For 17 carbon interstitials we calculated the density of states near the Fermi level and defect formation energy with PBE, using Quantum ESPRESSO 7.5, and collected the results in the table below.

```
crystal   crystal structure                                                                       defect  DOS within 0.4 eV of the Fermi level (states/eV per atom)  defect formation energy (eV)
Hf                      fcc                                             C interstitial, cell of 28 atoms                                                       1.34                        -1.980
Ru                      fcc                                             C interstitial, cell of 28 atoms                                                       1.01                         0.310
Zr2Al                I4/mcm                                             C interstitial, cell of 25 atoms                                                       0.98                        -0.425
Co3W             Cu3Au type                                             C interstitial, cell of 33 atoms                                                       0.79                         0.728
Ti4TeS3               P-6m2                                             C interstitial, cell of 33 atoms                                                       0.75                         2.550
Zr3O                 P6_322                                             C interstitial, cell of 25 atoms                                                       0.69                        -1.709
NbMoN2                P-6m2                                             C interstitial, cell of 37 atoms                                                       0.45                         3.555
MoN                  P6_3mc                                             C interstitial, cell of 33 atoms                                                       0.42                         3.559
AgPb              CsCl type                                             C interstitial, cell of 33 atoms                                                       0.41                         3.991
Nb2AlC             P6_3/mmc  C interstitial, −0.75% biaxial strain in the (0001) plane, cell of 33 atoms                                                       0.38                         1.069
TaMoN2                P-3m1                                             C interstitial, cell of 37 atoms                                                       0.36                         4.065
Hf3TiN4              I4/mmm                                             C interstitial, cell of 33 atoms                                                       0.33                         4.236
Hf4SiCN2               C2/m                                             C interstitial, cell of 25 atoms                                                       0.30                         0.777
HfMoN2                P-6m2                                             C interstitial, cell of 37 atoms                                                       0.30                         4.333
ZrTa2C3                Pmmm                                             C interstitial, cell of 25 atoms                                                       0.28                         4.518
WB2                P6_3/mmc                                             C interstitial, cell of 49 atoms                                                       0.28                         5.061
PtIrSi2              P2_1/m                                             C interstitial, cell of 33 atoms                                                       0.20                         3.607
```

As a rule, the defect formation energy is lower where the density of states near the Fermi level is higher. This is a tendency, not a strict law. The C interstitial in AgPb and the C interstitial in Hf4SiCN2 are an example where the tendency fails: the density of states near the Fermi level of the C interstitial in AgPb is higher (0.41 states/eV per atom against 0.30 states/eV per atom), and still its defect formation energy, 3.991 eV, is higher than the 0.777 eV found for the C interstitial in Hf4SiCN2.